We start with 6 crystals of space group Amm2 that contain germanium. Their volume per atom, density of states near the Fermi level and lattice parameter c were calculated with HSE06 in the unnamed plane-wave code, and the table shows the results.

| crystal | volume per atom (Å³) | DOS within 0.2 eV of the Fermi level (states/eV per atom) | c (Å) |
|---|---|---|---|
| Hf2Co4Si3Ge | 13.24 | 0.298 | 9.5742 |
| V2Co4Si3Ge | 12.89 | 0.168 | 9.5366 |
| Ta2Co4Si3Ge | 12.59 | 0.322 | 9.6914 |
| Ti2Pd3MoGe3 | 15.28 | 0.482 | 6.5172 |
| Ti2Pd3WGe3 | 15.26 | 0.469 | 6.5420 |
| Ti2TaPd3Ge3 | 15.50 | 0.328 | 6.5721 |

The lattice parameter c runs against the density of states near the Fermi level here. In most pairs of crystals, the one with the higher density of states near the Fermi level has the smaller lattice parameter c. Not every pair follows this pattern. Compare Ta2Co4Si3Ge and V2Co4Si3Ge: Ta2Co4Si3Ge has the higher density of states near the Fermi level, 0.322 states/eV per atom to 0.168 states/eV per atom, and still its lattice parameter c, 9.6914 Å, is larger than the 9.5366 Å of V2Co4Si3Ge. Ta2Co4Si3Ge stands out with the largest lattice parameter c in the table (9.6914 Å), while the smallest lattice parameter c belongs to Ti2Pd3MoGe3 (6.5172 Å).